Crystals of space group F-43m, calculated Debye temperature and elastic constant C11

The following values of Debye temperature and elastic constant C11 were calculated for 16 crystals of space group F-43m with PBEsol, using VASP.

```
crystal     elastic Debye temperature (K)  C11 (GPa)
CsRbZrI6                              106         16
WTeS                                  152         78
TlAgGeF6                              156         69
SrTiGaIr                              161        164
Na2CdPb                               172         37
LiAlPtSn                              209        125
Na2GaIn                               210         39
TiTaRuW                               332        389
TiCu4Ru                               348        309
MgZrAlIr                              362        194
SrMgFeH6                              406        136
MnCoRhGe                              415        285
TiAlIrRu                              495        444
CaLaTiAlO6                            707        347
Be5Pt                                 747        411
HfSi5N8                               806        403
```

HfSi5N8 shows the highest Debye temperature, 806 K, while CsRbZrI6 shows the lowest Debye temperature, 106 K. In most cases, a higher Debye temperature goes with a higher elastic constant C11. Na2CdPb and WTeS run against this tendency: Na2CdPb has the higher Debye temperature (172 K against 152 K), yet its elastic constant C11 is lower (37 GPa against 78 GPa).